Calculations with r2SCAN in VASP gave the mean nearest-neighbour distance and formation energy of the 9 crystals that contain zinc shown below.

| crystal | structure | mean nearest-neighbour distance (Å) | formation energy (eV/atom) |
|---|---|---|---|
| Mg7Zn2CdSe4S6 | P1 | 2.439 | -1.35 |
| Zn6Te5S | P31m | 2.518 | -0.61 |
| CdZnS2 | I-42d | 2.391 | -0.88 |
| Zn2Cd2TeS3 | Pmmm | 2.654 | -0.47 |
| ZnAuAs | half-Heusler | 2.663 | 0.08 |
| Zn2AsBr | R-3m | 2.647 | -0.36 |
| Zn2AlIn3O8 | R-3m | 2.005 | -2.02 |
| Zn2CdHg3Se6 | P3m1 | 2.565 | -0.49 |
| Zn4CuO5 | I-4m2 | 1.968 | -1.41 |

The formation energy ranges from -2.02 eV/atom for Zn2AlIn3O8 to 0.08 eV/atom for ZnAuAs. Crystals with a larger mean nearest-neighbour distance tend to have a higher formation energy as well. Mg7Zn2CdSe4S6 and CdZnS2 depart from this. Mg7Zn2CdSe4S6 has the larger mean nearest-neighbour distance (2.439 Å against 2.391 Å), yet its formation energy is lower (-1.35 eV/atom against -0.88 eV/atom).